## Crystals that contain sodium: calculated effective hole mass, band gap and effective electron mass

For 8 crystals that contain sodium we collect here the effective hole mass, band gap and effective electron mass, obtained from calculations with LDA in GPAW. The geometries used here come from an earlier relaxation with PBE. Only the mean atomic mass is not a calculated quantity here. It is determined by the chemical formula.

```
crystal             hole mass (mₑ)  band gap (eV)  electron mass (mₑ)  mean atomic mass (u)
Na2BiSbO4 (C2)                1.00          1.141                0.44                    55
NaSbO2 (C2/c)                 1.05          1.430                0.48                    44
Na6BrCl5 (Cmmm)               1.25          4.406                0.37                    33
K4Na4SiGe3As8 (C2)            1.34          0.557                0.13                    55
NaLi3TiSe4 (P-43m)            1.38          2.058                1.59                    45
Na2TaNbO6 (P4/m)              1.66          1.829                0.41                    42
NaH6SO6F (R3)                 5.13          4.152                0.65                    12
NaH6SeO6F (R3)                5.78          2.892                0.85                    15
```

The band gap is largest for Na6BrCl5 (4.406 eV) and smallest for K4Na4SiGe3As8 (0.557 eV). There is a general tendency for the band gap to be smaller where the mean atomic mass is higher. Compare Na6BrCl5 with NaH6SO6F. Although Na6BrCl5 has the higher mean atomic mass (33 u versus 12 u), its band gap of 4.406 eV is larger than that of NaH6SO6F, which is 4.152 eV.